Point defects in crystals that contain tellurium and their change in volume per atom, distance to the site's neighbours and density of states near the Fermi level

For 17 point defects in crystals that contain tellurium, the table gives change in volume per atom, distance to the site's neighbours and density of states near the Fermi level. The values come from r2SCAN calculations run in the unnamed code.

```
crystal        crystal structure                                                                defect  change in volume (%)  mean distance to neighbours (Å)  DOS within 0.4 eV of the Fermi level (states/eV per atom)
CsTe2O6                     R-3m                                            Se-doped, cell of 36 atoms                −2.483                           2.0215                                                      0.007
CdCu2SnTe2Se2               Fmm2                                            As-doped, cell of 32 atoms                −1.523                           2.4671                                                      0.277
Pt3Te4                      R-3m                                             S-doped, cell of 28 atoms                −1.204                           2.4960                                                      0.318
ScTe                   NiAs type                       5.56% S, +1% biaxial strain in the (0001) plane                −1.056                           2.6878                                                      0.712
NiTe                   NiAs type  Cu-doped, +0.5% biaxial strain in the (0001) plane, cell of 32 atoms                 0.427                           2.6969                                                      0.602
Ag4TeSe5                    I4/m                                             S-doped, cell of 30 atoms                −0.500                           2.7509                                                      0.459
Pt3Te4Se2                     Cm                                                              12.5% Bi                −0.901                           2.7715                                                      0.263
Hf5Te4                      I4/m                                            Se-doped, cell of 27 atoms                −1.077                           2.8000                                                      0.547
SnSb2Te2S2                  R-3m                                                              14.3% Ag                −1.258                           2.8156                                                      0.312
PdTe2                  CdI2 type                                                               5.56% I                 0.822                           2.8196                                                      0.471
ZrTe                     WC type                                            Hf-doped, cell of 36 atoms                −0.182                           2.9138                                                      0.220
CrTe                   NiAs type                                                              8.33% Br                 0.319                           2.9362                                                      0.402
Sn4TeSe2S5                    Cm                                            Sb-doped, cell of 24 atoms                 2.357                           2.9365                                                      0.164
InTe                   rock salt                                            Zn-doped, cell of 32 atoms                −1.335                           2.9857                                                      0.403
CdSnTe3                      R3m                                                                25% Sb                 0.070                           3.0888                                                      0.531
Sn4Te2SeS5                    Cm                                                               16.7% I                 0.333                           3.1833                                                      0.120
La4InTe3                  I4/mmm                                            Pb-doped, cell of 32 atoms                 0.200                           3.2696                                                      0.464
```

The density of states near the Fermi level is highest for ScTe with 5.56% S and lowest for Se-doped CsTe2O6, at 0.712 states/eV per atom and 0.007 states/eV per atom respectively. No clear trend links change in volume per atom to density of states near the Fermi level in this set. A mean density of states near the Fermi level of 0.199 states/eV per atom holds for the 3 crystals that contain sulfur, against 0.405 states/eV per atom for the rest.